**Densities of states near the Fermi level in a set of crystals that contain niobium**

This table collects PBEsol results for the densities of states near the Fermi level of 11 crystals that contain niobium. I performed the calculations with SIESTA 5.4.2. Before these calculations, I relaxed the crystal structures with a different method, r2SCAN. I list the mean atomic mass for reference. It follows from the chemical formula rather than from the calculations.

```
crystal,structure,mean atomic mass (u),DOS within 0.2 eV of the Fermi level (states/eV per atom)
Ba2TiNbO6,Fm-3m,51.1,0.2
BaSrHfNbO6,F-43m,59.2,0.2
NbW3C2N2,Pmm2,87.1,0.2
TiTaNb2C4,P2/m,57.8,0.3
HfTaNbN3,P3m1,82.4,0.4
NbSi2C3,I-4m2,30.9,0.4
Ti5NbC2N2,C2,38.4,0.6
NbMo3N4,P4/mmm,54.6,0.7
Nb3C2,P6_3/mmc,60.5,0.7
Nb8Sn,I4/mmm,95.8,1.1
Nb6AlGa,Pm-3,81.8,1.4
```

Sorting the crystals by density of states near the Fermi level reveals no clear pattern in the mean atomic mass.